# Crystals that contain oxygen: mean nearest-neighbour distance, density and band gap

Using Quantum ESPRESSO with rev-vdW-DF2, the mean nearest-neighbour distance, density and band gap were calculated for 15 crystals that contain oxygen, and the results are collected in the table below.

\begin{tabular}{lrrrr}
\hline
crystal & structure & mean nearest-neighbour distance (Å) & density (g/cm³) & band gap (eV) \\
\hline
CuSnO2 & P4/nmm & 2.024 & 6.05 & 0.0 \\
CdO & rock salt & 2.372 & 7.99 & 0.0 \\
TiCuPbO4 & I4mm & 2.027 & 7.34 & 0.0 \\
RuBiO3 & P4mm & 2.073 & 9.25 & 0.0 \\
ZnSnO2 & Pmma & 2.070 & 4.94 & 0.0 \\
As4SeO & Pc & 2.281 & 5.31 & 0.0 \\
PtSO & P3m1 & 2.220 & 9.44 & 0.6 \\
Y2Ge2O5 & P-3m1 & 2.294 & 5.04 & 0.6 \\
SnPbO3 & P4mm & 2.151 & 8.87 & 1.0 \\
Mg3CdO4 & Pm-3m & 2.204 & 4.84 & 1.2 \\
Zn3H4O5 & P-3m1 & 1.366 & 4.54 & 1.7 \\
AlGaO3 & R3m & 1.858 & 4.64 & 1.9 \\
NaLaTi2O6 & I-42m & 2.067 & 5.06 & 2.1 \\
WO2F2 & Pmc2\_1 & 1.816 & 4.29 & 2.2 \\
GeSiO3 & R-3 & 1.828 & 3.99 & 2.9 \\
\hline
\end{tabular}

The density and the band gap tend to move in opposite directions, so a higher density usually comes with a smaller band gap. An exception is SnPbO3: its density is higher than that of ZnSnO2 (8.87 g/cm³ against 4.94 g/cm³), yet its band gap is larger (1.0 eV against 0.0 eV).

The density ranges from 3.99 g/cm³ for GeSiO3 up to 9.44 g/cm³ for PtSO. The band gap of Y2Ge2O5 is 0.6 eV and that of NaLaTi2O6 is 2.1 eV, a clear difference, even though their density is nearly the same (5.04 g/cm³ and 5.06 g/cm³).